Table of crystals that contain gallium with effective electron mass and effective hole mass

We calculated the effective electron mass and effective hole mass of 7 crystals that contain gallium. The method was PBE. The calculations ran in SIESTA 5.4.2. The atomic positions and cells had already been relaxed with PBEsol. The mean atomic mass comes from the formula alone. No calculation was needed for it.

| crystal | mean atomic mass (u) | electron mass (mₑ) | hole mass (mₑ) |
|---|---|---|---|
| AlGa4As4P (Cm) | 64 | 0.071 | 0.153 |
| Y2ScAlGaN5 (Cm) | 39 | 0.373 | 0.490 |
| AlGaInN3 (P3m1) | 42 | 0.161 | 0.498 |
| GaInS3 (R3c) | 56 | 0.071 | 0.619 |
| ScGaIn2O6 (R3) | 44 | 0.274 | 2.041 |
| AlGaO3 (Cm) | 29 | 0.320 | 3.464 |
| YGaN2 (P3m1) | 47 | 0.187 | 3.579 |

The mean atomic mass and the effective electron mass tend to move in opposite directions. There may be exceptions. An exception is Y2ScAlGaN5. Its mean atomic mass of 39 u is higher than the 29 u of AlGaO3. Its effective electron mass of 0.373 mₑ is larger than the 0.320 mₑ of AlGaO3.